For 13 films that contain hafnium we calculated the mean nearest-neighbour distance and surface energy with PET-MAD-S 1.6, using UPET, and the results are collected in the following table.

| crystal | crystal structure | film | mean nearest-neighbour distance (Å) | surface energy (J/m²) |
|---|---|---|---|---|
| HfTi2(100) | C2/m | 7.3 Å | 2.8262 | 1.950 |
| HfIr3(111) | Cu3Au type | 4.5 Å | 2.6671 | 2.712 |
| HfSi(001) | Pnma | 10.4 Å | 2.5330 | 2.404 |
| Hf3Sb2S3(10-10) | P-62m | 6.2 Å | 2.4958 | 1.475 |
| HfNbAlC(11-20) | P-3m1 | 4.8 Å | 2.2906 | 2.528 |
| ZrHfC2(11-20) | R-3m | 5.0 Å | 2.2678 | 3.711 |
| Zr2HfN3(100) | C2/m | 20.6 Å | 2.2343 | 1.392 |
| HfTiN2(110) | P4/mmm | 10.9 Å | 2.1427 | 1.349 |
| ZrHfO4(110) | I4_1/a | 7.1 Å | 2.0187 | 1.234 |
| Zr2HfTiO8(010) | Cmmm | 3.4 Å | 1.9877 | 2.067 |
| SrHfB2C2(11-20) | P-3m1 | 8.9 Å | 1.9753 | 0.936 |
| HfO2(010) | P2_12_12 | 5.1 Å | 1.9698 | 2.807 |
| HfTi2N3(10-10) | P-3m1 | 5.3 Å | 1.9636 | 2.924 |

HfTi2(100) has the largest mean nearest-neighbour distance here, 2.8262 Å, while HfTi2N3(10-10) has the smallest mean nearest-neighbour distance, 1.9636 Å. Knowing the surface energy of a crystal here tells us little about its mean nearest-neighbour distance.